# Computed band gaps for crystals that contain lead

We ran LDA+U in SIESTA on 10 crystals that contain lead. What came out is the band gaps you see in the table. Before these runs, the structures had already been relaxed, using PBEsol. The mean atomic mass isn't a calculated result. It follows straight from the formula.

```
crystal,mean atomic mass (u),band gap (eV)
TiPbSO2 (Pmm2),64,0.505
ZrTiPb2O6 (P4/mmm),65,2.051
ZrTiPb2O6 (I4/m),65,2.234
BaSn2PbO6 (I4mm),68,0.667
TiPbSeO2 (Pmm2),73,0.000
CaZr2PbO6 (Pmm2),53,3.191
CaZrTiPbO6 (Pm),48,3.200
ZrTiPb2O6 (P4/mcc),65,2.110
ZrTi2Pb3O9 (Pmm2),64,2.377
BaTi2PbO6 (P4/mmm),54,2.111
```

Put the mean atomic mass next to the band gap. Mostly, when one goes up, the other goes down. But look at ZrTiPb2O6 (I4/m) and TiPbSO2. ZrTiPb2O6 (I4/m) has the higher mean atomic mass, 65 u against 64 u. Yet its band gap is larger: 2.234 eV against 0.505 eV. Average the band gap over the 6 crystals that contain zirconium. You get 2.527 eV. Over the rest, 0.821 eV. Compare TiPbSO2 and ZrTiPb2O6 (P4/mmm). The mean atomic mass is almost the same, 64 u and 65 u. The band gap isn't: 0.505 eV against 2.051 eV. The band gap runs from 0.000 eV for TiPbSeO2 up to 3.200 eV for CaZrTiPbO6.